Table of density of states near the Fermi level and Fermi velocity for crystals of space group I4/mmm

FLEUR was used with PBEsol to calculate density of states near the Fermi level and Fermi velocity. The calculations cover 10 crystals of space group I4/mmm. The table below gives the results. The chemical formula alone gives the mean atomic mass. It is listed for reference, not as a calculated result.

| crystal | DOS within 0.2 eV of the Fermi level (states/eV per atom) | mean Fermi velocity (×10⁵ m/s) | mean atomic mass (u) |
|---|---|---|---|
| TaRe2 | 0.7 | 6.429 | 184.46 |
| Au3Sn | 0.2 | 8.943 | 177.41 |
| Hf2Cu | 0.5 | 4.088 | 140.18 |
| BeAu2 | 0.2 | 11.054 | 134.32 |
| Cu2Au | 0.3 | 10.245 | 108.02 |
| Pd | 1.5 | 4.232 | 106.42 |
| Zr2Cu | 0.6 | 4.168 | 82.00 |
| TaAl2Ni | 0.8 | 2.678 | 73.40 |
| Ni2Si | 0.4 | 6.422 | 48.49 |
| Al | 0.4 | 14.568 | 26.98 |

For Pd the Fermi velocity is 4.232 ×10⁵ m/s, and for Zr2Cu it is 4.168 ×10⁵ m/s. These are close. The density of states near the Fermi level is 1.5 states/eV per atom and 0.6 states/eV per atom, which is a clear difference. The data show an inverse tendency. A higher Fermi velocity generally comes with a lower density of states near the Fermi level. Compare Al with Au3Sn. The Fermi velocity is 14.568 ×10⁵ m/s for Al and 8.943 ×10⁵ m/s for Au3Sn, so it is higher for Al. The density of states near the Fermi level is 0.4 states/eV per atom for Al and 0.2 states/eV per atom for Au3Sn, which is higher for Al. The mean density of states near the Fermi level is 0.2 states/eV per atom for the 3 crystals that contain gold and 0.7 states/eV per atom for all others.